## Calculated effective hole mass and effective electron mass of crystals of space group Cm that contain sulfur

For 14 crystals of space group Cm that contain sulfur, the effective hole mass and effective electron mass were calculated with r2SCAN+D3(BJ) using VASP, and the results are collected below.

\begin{tabular}{lrr}
\hline
crystal & hole mass (mₑ) & electron mass (mₑ) \\
\hline
In8TeSe6S & 0.233 & 0.124 \\
Bi2Sb2Te5S & 0.164 & 0.134 \\
In8Te2Se3S3 & 0.262 & 0.135 \\
In3Se2S & 0.274 & 0.139 \\
Sb6Te4Se4S & 0.257 & 0.190 \\
Ga3InS4 & 0.431 & 0.214 \\
Bi3SbTe2Se2S2 & 0.230 & 0.273 \\
Ga8Te2Se3S3 & 0.389 & 0.273 \\
InBi2SbS6 & 0.949 & 0.294 \\
Al8Te2Se3S3 & 0.694 & 0.482 \\
Mo4Te2SeS5 & 1.009 & 0.609 \\
Mo3TeSeS4 & 0.911 & 0.641 \\
NbReMoS6 & 0.846 & 0.843 \\
Nb2SeS3Br4 & 1.883 & 1.205 \\
\hline
\end{tabular}

The largest effective hole mass in the table belongs to Nb2SeS3Br4 (1.883 mₑ), the smallest effective hole mass to Bi2Sb2Te5S (0.164 mₑ). Across the table, a larger effective electron mass and a larger effective hole mass generally occur together. Exceptions exist. One is Bi3SbTe2Se2S2, whose effective electron mass of 0.273 mₑ is larger than the 0.139 mₑ of In3Se2S, while its effective hole mass of 0.230 mₑ is smaller than the 0.274 mₑ of In3Se2S. The comparison of NbReMoS6 with InBi2SbS6 also runs against the tendency. NbReMoS6 has a larger effective electron mass, 0.843 mₑ compared with 0.294 mₑ, while its effective hole mass, 0.846 mₑ, is smaller than that of InBi2SbS6, 0.949 mₑ. Grouping the crystals by whether they contain tellurium gives a mean effective hole mass of 0.461 mₑ for the 9 that do and 0.877 mₑ for the others.

These results do not establish that every crystal listed can be made. Some exist only as computed structures.